The mean nearest-neighbour distance and surface energy of films that contain nickel

This table collects the calculated mean nearest-neighbour distance and surface energy of 16 films that contain nickel. All values come from PET-OMat-S calculations carried out in UPET 0.3.1.

```
crystal        crystal structure    film  mean nearest-neighbour distance (Å)  surface energy (J/m²)
Co2Ni(110)                I4/mmm   5.2 Å                                2.434                    2.5
NiMo(100)                 P4/nmm  11.0 Å                                2.492                    2.4
FeNiSi2(001)                P2_1  13.4 Å                                2.292                    2.4
FeNi(11-20)              WC type   5.0 Å                                2.428                    2.3
Ni3Pt(110)                  C2/m   8.8 Å                                2.471                    2.2
CoNiSi(010)                 Pnma   3.6 Å                                2.353                    2.0
CoNiSiGe(010)             Pmc2_1   5.9 Å                                2.260                    1.9
CoNiPt2(110)                Pmmm   4.3 Å                                2.555                    1.7
NiPd(11-20)              WC type   4.1 Å                                2.454                    1.7
Ni2Ge(010)                  Pnma   5.8 Å                                2.387                    1.6
Ni3Sn(10-10)            P6_3/mmc  13.6 Å                                2.527                    1.3
CaNi2Si2(100)             I4/mmm   8.0 Å                                2.397                    1.3
NiCu3Ag2(100)               C2/m  15.9 Å                                2.584                    1.2
SrNiO2(001)                 Cmcm   5.6 Å                                2.052                    0.9
NiPdGe2(010)              P2_1/m   3.6 Å                                2.383                    0.9
AlNi2Sb(110)                Pmm2   7.2 Å                                2.449                    0.6
```

There is no evident connection here between surface energy and mean nearest-neighbour distance.